Crystals of space group Pm: effective hole mass and mean nearest-neighbour distance

The table lists effective hole mass and mean nearest-neighbour distance for 8 crystals of space group Pm. All values were calculated at the PBEsol level with VASP.

```
crystal,hole mass (mₑ),mean nearest-neighbour distance (Å)
Na2TeH2O,1.1,1.6663
WPbO5,1.9,1.9325
B6Sb2AsP3,0.3,2.0131
MgCdSn2O4,1.7,2.0826
Al4Ga3InAs2P6,0.2,2.3793
AlGa2InAs2P2,0.1,2.4233
Ga3AlAs4,0.1,2.4495
Zn6Te3Se2S,0.2,2.4502
```

- Crystals with a larger mean nearest-neighbour distance tend to have a smaller effective hole mass.
- One exception: mean nearest-neighbour distance is 2.4502 Å for Zn6Te3Se2S and 2.4233 Å for AlGa2InAs2P2, while effective hole mass is 0.2 mₑ for Zn6Te3Se2S and 0.1 mₑ for AlGa2InAs2P2, so the effective hole mass of Zn6Te3Se2S is larger despite its larger mean nearest-neighbour distance.
- The largest value of mean nearest-neighbour distance belongs to Zn6Te3Se2S (2.4502 Å), the smallest to Na2TeH2O (1.6663 Å).

These calculations do not show whether all of these crystals can be made. Some exist only on paper.